**Volume per atom, Grüneisen parameter and bulk modulus of crystals of space group Pmmm that contain boron from calculation**

We calculated the volume per atom, Grüneisen parameter and bulk modulus of 8 crystals of space group Pmmm that contain boron using PET-OMAD-S as implemented in UPET, and the results are collected in the following table.

```
crystal  volume per atom (Å³)  Grüneisen parameter at 300 K  bulk modulus (GPa)
YScB4                    10.9                           1.3                 165
MgTiB4                    8.9                           1.1                 175
YZrB4                    10.9                           1.4                 192
ScHfB4                    9.8                           1.0                 204
HfAlB4                    9.2                           1.6                 217
HfTiB4                    9.1                           1.3                 234
HfNbB4                    9.4                           1.7                 248
HfTaB4                    9.3                           1.8                 249
```

The bulk modulus and the Grüneisen parameter tend to increase together, so that crystals whose bulk modulus is higher mostly show a larger Grüneisen parameter. For ScHfB4 and YScB4 the tendency does not hold. With 204 GPa, the bulk modulus of ScHfB4 is higher than the 165 GPa of YScB4, yet its Grüneisen parameter, 1.0, is smaller than 1.3.